# Crystals of two elements: volume per atom and density

For 10 crystals of two elements, VASP calculations at the RPBE+D4 level give the volume per atom and density shown below. Mean atomic mass comes from the formula, not from the calculations.

| crystal | mean atomic mass (u) | volume per atom (Å³) | density (g/cm³) |
|---|---|---|---|
| TaSe2 (CdI2 type) | 112.96 | 20.83 | 9 |
| BiTe (R-3m) | 168.29 | 31.05 | 9 |
| Au2Pb (cubic Laves) | 200.38 | 21.38 | 16 |
| PbS (WC type) | 119.63 | 26.35 | 8 |
| PbS (CsCl type) | 119.63 | 23.36 | 9 |
| GaN (zinc blende) | 41.87 | 11.21 | 6 |
| PbSe (rock salt) | 143.09 | 28.84 | 8 |
| HgTe (rock salt) | 164.09 | 27.15 | 10 |
| TaF3 (ReO3 type) | 59.49 | 17.72 | 6 |
| MgS (zinc blende) | 28.18 | 22.22 | 2 |

The highest density belongs to Au2Pb (16 g/cm³), the lowest to MgS (2 g/cm³). Crystals with a higher density mostly have a higher mean atomic mass as well. Compare TaSe2 with PbSe. With 9 g/cm³, TaSe2 has the higher density (against 8 g/cm³), yet its mean atomic mass of 112.96 u is lower than the 143.09 u of PbSe. More room per atom makes PbSe the less dense crystal: 28.84 Å³, against 20.83 Å³ for TaSe2. That more than offsets its heavier atoms.